# How films with (101) faces compare in ionisation energy, electron affinity and band gap

Using VASP 6.6.1 and LDA, we calculated the ionisation energy, electron affinity and band gap for 6 films with (101) faces, and the table shows the results.

```
crystal       crystal structure              film  ionisation energy (eV)  electron affinity (eV)  band gap (eV)
C(101)                   I4/mmm  10.8 Å, H-capped                    3.22                     1.1          2.115
Ge(101)                  I4/mmm  10.3 Å, H-capped                    4.48                     4.0          0.460
InTlTe2(101)             I4/mcm             8.1 Å                    4.90                     4.2          0.701
InTlSe2(101)             I4/mcm             7.6 Å                    5.08                     3.9          1.135
TlSe(101)                I4/mcm            10.3 Å                    5.16                     4.7          0.509
GeO2(101)                rutile             7.2 Å                    7.77                     6.6          1.187
```

A higher ionisation energy mostly comes with a larger electron affinity. InTlSe2(101) and Ge(101) go against this trend. InTlSe2(101) has the higher ionisation energy (5.08 eV against 4.48 eV), yet its electron affinity is smaller, at 3.9 eV against 4.0 eV. GeO2(101) has the largest electron affinity in the table, at 6.6 eV, and C(101) the smallest, at 1.1 eV.